Below are 21 point defects in crystals that contain phosphorus. For each, maximum gap near the Fermi level and maximum shift of a host atom were computed with PBE in the unnamed plane-wave code.

| crystal | crystal structure | defect | max. gap near the Fermi level (eV) | max. shift of a host atom (Å) |
|---|---|---|---|---|
| GaAlP2 | R3m | Ga-on-Al antisite, cell of 28 atoms | 0.740 | 0.024 |
| AlGa3P4 | P-4m2 | P-on-Ga antisite (site 2 of 2), cell of 32 atoms | 0.427 | 0.037 |
| AlInP2 | P-4m2 | P-on-Al antisite, cell of 32 atoms | 0.529 | 0.047 |
| Ga3AsP2 | P3m1 | As-on-P antisite (site 2 of 2), cell of 24 atoms | 0.933 | 0.068 |
| Ga2In3As2P3 | Cm | As-on-In antisite (next to 1 As and 3 P), cell of 30 atoms | 0.485 | 0.078 |
| AlGa4In3P8 | Pm | In-on-Ga antisite (site 2 of 4), cell of 32 atoms | 1.060 | 0.131 |
| CaZnPI | R3m | Zn vacancy, cell of 27 atoms | 1.555 | 0.136 |
| GaInAsP | C222 | In-on-Ga antisite, −2.4% biaxial strain in the (110) plane, cell of 32 atoms | 0.296 | 0.140 |
| Al2In2As3P | Fmm2 | P-on-Al antisite, cell of 40 atoms | 0.522 | 0.143 |
| AlP | zinc blende | P vacancy, cell of 53 atoms | 1.131 | 0.144 |
| AlGa4P5 | Imm2 | Ga vacancy (site 2 of 2), cell of 29 atoms | 1.446 | 0.163 |
| InP | zinc blende | P vacancy, cell of 31 atoms | 0.821 | 0.207 |
| K4Na2Al2As3P | Cm | Na vacancy, cell of 23 atoms | 1.111 | 0.300 |
| MoPBr | – | P vacancy, sheet, cell of 35 atoms | 0.223 | 0.394 |
| KCrP2S7 | C2 | S vacancy (site 4 of 4), cell of 32 atoms | 1.093 | 0.421 |
| Ga3As2P | P3m1 | O interstitial, −0.75% biaxial strain in the (0001) plane, cell of 25 atoms | 0.623 | 0.474 |
| SiP | – | P vacancy (site 2 of 3), sheet, cell of 35 atoms | 0.469 | 0.584 |
| GaInSbP | P222_1 | P vacancy, cell of 31 atoms | 0.312 | 0.708 |
| GaIn2B3P3N3 | P31m | B interstitial, cell of 37 atoms | 0.242 | 0.734 |
| InTlP2S7 | C2 | S interstitial, cell of 34 atoms | 1.846 | 1.121 |
| Y2P3H6F3 | P321 | P interstitial, cell of 43 atoms | 1.936 | 1.903 |

No crystal in the table exceeds the P interstitial in Y2P3H6F3 in maximum shift of a host atom, at 1.903 Å. None falls below the Ga-on-Al antisite in GaAlP2, at 0.024 Å. Across these rows, maximum gap near the Fermi level and maximum shift of a host atom vary without a clear pattern. The 8 crystals that contain aluminium have a mean maximum shift of a host atom of 0.124 Å. The others average 0.536 Å.